Films that contain cadmium, with calculated maximum atomic spin moment and band gap

The data cover 6 films that contain cadmium. Their maximum atomic spin moment and band gap were computed in CP2K at the PBE level. A prior relaxation with PBEsol provided the structures for these calculations.

```
crystal           crystal structure                     film  max. spin moment of an atom (μB)  band gap (eV)
CdCoAs(100)                  P4/nmm                    6.0 Å                             0.000           0.00
CrCdTeS(11-20)                 P3m1                    7.6 Å                             3.493           0.25
La2MnGa3Cd3(111)                  –  10 Å, Cd at the surface                             3.549           0.00
CrCdTe2(010)                    R3m                    8.9 Å                             4.177           0.00
MnCd2S3(010)                   Imm2                   18.1 Å                             4.650           0.79
MnCdTeSe(11-20)                 R3m                    4.4 Å                             4.790           0.85
```

The maximum atomic spin moment ranges from 0.000 μB for CdCoAs(100) to 4.790 μB for MnCdTeSe(11-20). A larger maximum atomic spin moment tends to go with a larger band gap. The rule does not hold for every pair. CrCdTe2(010) and CrCdTeS(11-20) go against this tendency. CrCdTe2(010) has the larger maximum atomic spin moment of the two (4.177 μB against 3.493 μB). Yet its band gap is smaller (0.00 eV against 0.25 eV). The mean maximum atomic spin moment is 4.330 μB for the 3 crystals that contain manganese. It is 2.557 μB for the remaining crystals.